### Computed volumes per atom in crystals that contain tin

For 14 crystals that contain tin, the volumes per atom were calculated with PBE, using the unnamed code. The values are collected below. The mean atomic mass needs no calculation of the crystal. It is fixed by the chemical formula.

\begin{tabular}{lrr}
\hline
crystal & volume per atom (Å³) & mean atomic mass (u) \\
\hline
GeSnPb14 (P-42m) & 42.1 & 193 \\
SnPb3Se4 (Pm-3m) & 29.5 & 132 \\
Pt2Sn3 (P6\_3/mmc) & 22.3 & 149 \\
Ge3Sn3P8 (R-3m) & 22.2 & 59 \\
ZrHf2SnS8 (R3m) & 21.4 & 69 \\
FeAgSnSb (Pmn2\_1) & 20.3 & 101 \\
Ni3AuSn4 (C2/m) & 18.9 & 106 \\
Zn5Sn (R32) & 18.7 & 74 \\
Ni5CuSn6 (P-3m1) & 17.8 & 89 \\
Fe2SiSn (P-6m2) & 15.1 & 65 \\
SrZnSn2O6 (P4/mmm) & 13.4 & 49 \\
WSn3O8 (P2) & 13.2 & 56 \\
SnO2 (P4\_2/nmc) & 11.9 & 50 \\
GeSnO4 (Pmmm) & 11.2 & 43 \\
\hline
\end{tabular}

As a tendency, the crystals with the larger volumes per atom are also those with the higher mean atomic masses, with some exceptions. This does not hold for Ge3Sn3P8 against Ni5CuSn6. With 22.2 Å³ its volume per atom is larger than the 17.8 Å³ of Ni5CuSn6, but its mean atomic mass is lower: 59 u compared with 89 u. Compare Pt2Sn3 and Ge3Sn3P8. Their volumes per atom nearly match (22.3 Å³ against 22.2 Å³), while their mean atomic masses are clearly apart (149 u against 59 u). The mean volume per atom is 12.4 Å³ for the 4 crystals that contain oxygen and 22.8 Å³ for those that do not. No crystal here has a volume per atom above that of GeSnPb14, which is 42.1 Å³, and none has one below that of GeSnO4, which is 11.2 Å³.